Change in volume per atom and distance to the site's neighbours for a set of point defects in crystals that contain sulfur

Values of change in volume per atom and distance to the site's neighbours were computed with r2SCAN in the unnamed plane-wave code for 9 point defects in crystals that contain sulfur. They are listed below.

| crystal | crystal structure | defect | change in volume (%) | mean distance to neighbours (Å) |
|---|---|---|---|---|
| Cd5Te2SeS2 | R3m | I-doped, cell of 30 atoms | 3.946 | 3.081 |
| Pb3Se2S | Immm | Li-doped, cell of 30 atoms | −2.597 | 2.985 |
| Cd3Hg2S5 | R3m | 5% Bi | 2.062 | 2.795 |
| In2S3 | R-3c | Ga-doped, cell of 30 atoms | −1.584 | 2.513 |
| SnS2 | Fd-3m | 25% Cu | −5.924 | 2.410 |
| CdS | wurtzite | Mo-doped, cell of 36 atoms | −0.678 | 2.366 |
| CuInS2 | P-4m2 | P-doped, cell of 32 atoms | 0.153 | 2.351 |
| Co2NiS4 | I4_1/amd | Si-doped, cell of 28 atoms | 1.288 | 2.286 |
| ReMoTe2S2 | Imm2 | 25% N | −1.677 | 1.997 |

The distance to the site's neighbours ranges from 1.997 Å for ReMoTe2S2 with 25% N to 3.081 Å for I-doped Cd5Te2SeS2. No clear relation between the change in volume per atom and the distance to the site's neighbours can be seen in this table. Averaged over the 3 crystals that contain cadmium, the distance to the site's neighbours is 2.747 Å, compared with 2.424 Å for the remaining crystals.